For 10 crystals that contain lead, the formation energy and maximum zone-centre phonon frequency without LO shift were calculated with PET-MAD-S 1.6+D3(BJ), using UPET 0.3.1, and the results are collected in the following table. Of the quantities listed, only the mean atomic mass is independent of the calculations, since it is fixed by the formula.

| crystal | formation energy (eV/atom) | mean atomic mass (u) | max. phonon at Γ, no LO shift (cm⁻¹) |
|---|---|---|---|
| Ba2SnPbH8 (P4mm) | -0.1836 | 50.7 | 1295.6 |
| Ca2SnPbF8 (P4mm) | -3.2675 | 46.5 | 499.8 |
| Sr2SnPbF8 (P4mm) | -3.3497 | 54.4 | 498.5 |
| Ba2SnPbF8 (P4mm) | -3.3937 | 62.7 | 474.7 |
| CaPbF4 (P4/nmm) | -3.2508 | 53.9 | 457.2 |
| SnPbP2 (R3m) | 0.0250 | 97.0 | 372.4 |
| SnPbSbP (R3m) | 0.0486 | 119.7 | 359.5 |
| K2SnPbICl5 (Pmmm) | -1.5324 | 70.8 | 266.4 |
| SrPbBr4 (P4/nmm) | -1.7631 | 102.4 | 171.3 |
| ZnPbTe2 (P-4m2) | -0.3252 | 131.9 | 161.8 |

Within this set, the highest maximum zone-centre phonon frequency without LO shift belongs to Ba2SnPbH8 (1295.6 cm⁻¹), while the lowest maximum zone-centre phonon frequency without LO shift is found for ZnPbTe2 (161.8 cm⁻¹). As a rule, though with some exceptions, the crystals with a higher maximum zone-centre phonon frequency without LO shift are those with a lower mean atomic mass. Ba2SnPbH8 departs from this trend. Its maximum zone-centre phonon frequency without LO shift is higher than that of Ca2SnPbF8 (1295.6 cm⁻¹ against 499.8 cm⁻¹), yet its mean atomic mass is higher (50.7 u against 46.5 u). The 7 crystals that contain tin have a mean maximum zone-centre phonon frequency without LO shift of 538.1 cm⁻¹, compared with 263.4 cm⁻¹ for the remainder.